**Table of calculated band gap and ionisation energy: films with (10-10) faces**

This table gives calculated values, not measured ones: the band gap and ionisation energy of 6 films with (10-10) faces, obtained with PBE+D3 in VASP. The crystal structures come from a prior relaxation with PBEsol.

| crystal | crystal structure | film | band gap (eV) | ionisation energy (eV) |
|---|---|---|---|---|
| Li3N(10-10) | P6/mmm | 12.5 Å | 0.9 | 2.8 |
| AlN(10-10) | wurtzite | 10.8 Å | 2.6 | 5.7 |
| SnC(10-10) | wurtzite | 15.4 Å, H-capped | 1.5 | 4.4 |
| CuH(10-10) | wurtzite | 12.2 Å | 0.5 | 4.3 |
| ZnS(10-10) | wurtzite | 16.4 Å | 2.3 | 5.9 |
| SiC(10-10) | P6_3mc | 5.3 Å, H-capped | 3.2 | 5.1 |

Ranking the crystals by band gap and by ionisation energy gives broadly similar orders, with a larger band gap usually meaning a higher ionisation energy. The tendency does not hold between SiC(10-10) and ZnS(10-10): the band gap is 3.2 eV for SiC(10-10) and 2.3 eV for ZnS(10-10), but the ionisation energy is 5.1 eV for SiC(10-10) and 5.9 eV for ZnS(10-10), so SiC(10-10) has the lower ionisation energy. The band gap ranges from 0.5 eV for CuH(10-10) to 3.2 eV for SiC(10-10).